This table holds 8 crystals that contain potassium. Each row gives the elastic constant C44 and elastic constant C11, calculated with HSE06 in the unnamed code.

| crystal | structure | C44 (GPa) | C11 (GPa) |
|---|---|---|---|
| KBaTa2O6 | Fm-3m | 99.1 | 412.6 |
| KBaV2O6 | Fm-3m | 149.0 | 352.5 |
| Rb2KTa3O9 | P3m1 | 24.0 | 259.7 |
| Rb2KTa2NbO9 | P3m1 | 25.6 | 238.4 |
| Rb2KTaNb2O9 | P3m1 | 21.3 | 218.4 |
| Rb2KNb3O9 | P3m1 | 21.1 | 201.3 |
| KInSe2 | R-3m | 20.5 | 72.1 |
| K2O | antifluorite | 8.8 | 67.8 |

The table shows a trend. The elastic constant C11 is usually higher in crystals whose elastic constant C44 is higher. An exception is KBaV2O6 against KBaTa2O6: KBaV2O6 has the higher elastic constant C44 of the two (149.0 GPa against 99.1 GPa), yet its elastic constant C11 of 352.5 GPa is lower than that of KBaTa2O6 (412.6 GPa).

The mean elastic constant C44 is 23.0 GPa for the 4 crystals that contain rubidium and 69.3 GPa for all others. K2O shows the lowest elastic constant C44, 8.8 GPa. KBaV2O6 shows the highest, 149.0 GPa.